For this report, 7 crystals of space group C2/c were studied. Their densities, as calculated with LDA in VASP 6.6.1, are shown in the table. It should be said that the mean atomic mass is taken from the formula and not from the calculations.

| crystal | mean atomic mass (u) | density (g/cm³) |
|---|---|---|
| As | 74.92 | 6.497 |
| AgO | 61.93 | 7.485 |
| BeSe2 | 55.65 | 5.131 |
| BaC2 | 53.78 | 4.039 |
| CuO | 39.77 | 6.507 |
| SrC2 | 37.21 | 3.433 |
| Al | 26.98 | 2.640 |

- The highest density is found for AgO and the lowest for Al, with values of 7.485 g/cm³ and 2.640 g/cm³.
- When the crystals are compared, those with a higher density usually also show a higher mean atomic mass, though there may be exceptions.
- CuO departs from this tendency: its density is higher than that of BeSe2 (6.507 g/cm³ against 5.131 g/cm³), yet its mean atomic mass is lower (39.77 u against 55.65 u).
- The heavier atoms of BeSe2 would on their own raise the density, but they take up more room, at 18.01 Å³ per atom against 10.15 Å³ for CuO. As density is the mean atomic mass divided by the volume per atom, this is why BeSe2 ends up the less dense of the two.
- As and CuO are almost equal in density, at 6.497 g/cm³ and 6.507 g/cm³, yet they differ clearly in mean atomic mass, which is 74.92 u for As and 39.77 u for CuO.